# Mean nearest-neighbour distance and formation energy of crystals of space group R3m

This table holds the mean nearest-neighbour distance and formation energy that I calculated for 12 crystals of space group R3m. The calculations were done with LDA in VASP. The column with the mean atomic mass comes from the formulas, not from the calculations.

```
crystal     mean nearest-neighbour distance (Å)  formation energy (eV/atom)  mean atomic mass (u)
ScAlN2                                    1.935                      −1.710                    25
TaWN                                      2.144                      −0.689                   126
ZnS                                       2.296                      −0.893                    49
AlGa4In3P8                                2.372                      −0.328                    56
Nb3Co7Mo3                                 2.445                      −0.213                    75
Ga2In2As3P                                2.462                      −0.227                    78
Li2Zn2AlSb                                2.619                      −0.216                    49
AlGa3Sb4                                  2.626                      −0.125                    90
PdSnSb2                                   2.628                      −0.008                   117
Na4HgRh2Si                                2.636                       0.043                    66
Ga3InSb4                                  2.642                      −0.095                   101
YInAgAu3                                  2.859                      −0.451                   150
```

The formation energy and the mean nearest-neighbour distance tend to rise together: a higher formation energy usually comes with a larger mean nearest-neighbour distance. Nb3Co7Mo3 and YInAgAu3 are an exception. Nb3Co7Mo3 has the higher formation energy (−0.213 eV/atom against −0.451 eV/atom). Yet its mean nearest-neighbour distance is smaller, at 2.445 Å against 2.859 Å. The mean formation energy is −0.111 eV/atom for the 4 crystals that contain antimony and −0.558 eV/atom for those that do not. Of all the crystals, Na4HgRh2Si has the highest formation energy, at 0.043 eV/atom, and ScAlN2 has the lowest, at −1.710 eV/atom.